Listed below are 10 crystals that contain platinum together with their maximum atomic spin moment and volume per atom. These values were obtained from PBE calculations in the unnamed code.

```
crystal,structure,max. spin moment of an atom (μB),volume per atom (Å³)
NiPt3,Cu3Au type,0.87,14.58
Ni2Pd2Pt3,R3m,0.90,14.41
Fe3NiPt2,C2/m,2.85,13.25
Fe3Pt2,C2/m,2.90,13.73
FeNiPt,Cm,2.93,13.04
Fe4NiPd3Pt4,P1,3.10,14.22
MnFe2CoNi2Pt2,C2/m,3.17,12.84
FeCuPt2F12,P-1,3.71,13.81
MnCrCd2Pt2,R3m,4.08,20.57
DyPtBi,half-Heusler,4.74,25.96
```

No clear relation between maximum atomic spin moment and volume per atom is apparent in this table. The largest maximum atomic spin moment in the table belongs to DyPtBi (4.74 μB). The smallest belongs to NiPt3 (0.87 μB). As is usual for PBE, the volumes are slightly larger than measured. The densities are correspondingly slightly too low. Not every crystal considered here is necessarily one that can be made. Calculations of this kind do not decide that, and some of the crystals exist only on paper.